## Density and mean nearest-neighbour distance of crystals of space group I4mm that contain selenium

Calculated density and mean nearest-neighbour distance of 11 crystals of space group I4mm that contain selenium (PBEsol, VASP 6.6.1).

\begin{tabular}{lrr}
\hline
crystal & density (g/cm³) & mean nearest-neighbour distance (Å) \\
\hline
Ba4BiPSe & 4.92 & 3.1016 \\
BaCuSnSe4 & 5.61 & 2.7498 \\
Hg4PbSe2S3 & 9.29 & 2.6839 \\
Cd4PbSe2S3 & 6.84 & 2.6786 \\
Zr3HfSi4Se4 & 6.78 & 2.6626 \\
Mg2SnSe2S & 4.53 & 2.6440 \\
Th4Se3SO4 & 9.52 & 2.6086 \\
Zn4PbSe2S3 & 5.96 & 2.4493 \\
WSiSe5 & 3.48 & 2.4144 \\
HfWSe5 & 4.56 & 2.3944 \\
Ni6SbSe2 & 8.54 & 2.3897 \\
\hline
\end{tabular}

Of all entries, Ba4BiPSe has the largest mean nearest-neighbour distance and Ni6SbSe2 the smallest mean nearest-neighbour distance, at 3.1016 Å and 2.3897 Å. No clear link between mean nearest-neighbour distance and density appears in these data.